**Calculated distance to the site's neighbours and density of states near the Fermi level across point defects in crystals that contain ruthenium**

Here we have 18 point defects in crystals that contain ruthenium. Their distance to the site's neighbours and density of states near the Fermi level were computed with PBEsol, using VASP.

```
crystal     crystal structure                                            defect  mean distance to neighbours (Å)  DOS within 0.4 eV of the Fermi level (states/eV per atom)
Al2NiAgRu                I4mm                        In-doped, cell of 25 atoms                           2.8699                                                       0.36
RuSn2                  I4/mcm                        Pd-doped, cell of 24 atoms                           2.8282                                                       0.58
TiRu5W4                P4/mmm                                            25% Ta                           2.8022                                                       0.88
Al3NiRu2                 Cmmm  25% Au, +0.75% biaxial strain in the (001) plane                           2.7621                                                       0.35
Al5Cu3Ru2                C2/m                                            20% Ge                           2.7455                                                       0.30
IrRu5                   P-6m2                                             5% Ag                           2.6991                                                       0.91
PtRu3                    Pmm2                                          12.5% Zn                           2.6776                                                       1.03
ZrRuP                    Pnma                                           12.5% O                           2.6142                                                       0.58
Co3RuSi4                   R3                                          12.5% Al                           2.6035                                                       0.59
Ru4AsP                   P4mm                        Zn-doped, cell of 24 atoms                           2.6004                                                       0.97
LaRu2P2                I4/mmm                        Te-doped, cell of 25 atoms                           2.5932                                                       0.50
Co2NiRuSi8             P4/mmm                        Au-doped, cell of 24 atoms                           2.5333                                                       0.29
Al2CuRu                P4/mmm                        Si-doped, cell of 32 atoms                           2.5137                                                       0.39
Al4CoNiRu2               R-3m                        Mn-doped, cell of 32 atoms                           2.4797                                                       0.35
Al6Cu2Ru                P-3m1                        Ni-doped, cell of 36 atoms                           2.4369                                                       0.39
RuBiO3                    R3c                                            25% Pd                           2.1497                                                       0.53
RuB2                     Pmmn                        Mn-doped, cell of 24 atoms                           2.1222                                                       0.23
RuO2                 P4_2/mnm                        Sn-doped, cell of 24 atoms                           2.0553                                                       0.63
```

For these crystals, the density of states near the Fermi level does not follow the distance to the site's neighbours in any consistent way. The highest density of states near the Fermi level in the table belongs to PtRu3 with 12.5% Zn (1.03 states/eV per atom), the lowest to Mn-doped RuB2 (0.23 states/eV per atom). Averaged over the 6 crystals that contain aluminium, the density of states near the Fermi level is 0.36 states/eV per atom, compared with 0.64 states/eV per atom for the rest. With distances to the site's neighbours of 2.6142 Å and 2.6004 Å, ZrRuP with 12.5% O and Zn-doped Ru4AsP are almost alike in this respect, yet their densities of states near the Fermi level differ clearly (0.58 states/eV per atom and 0.97 states/eV per atom).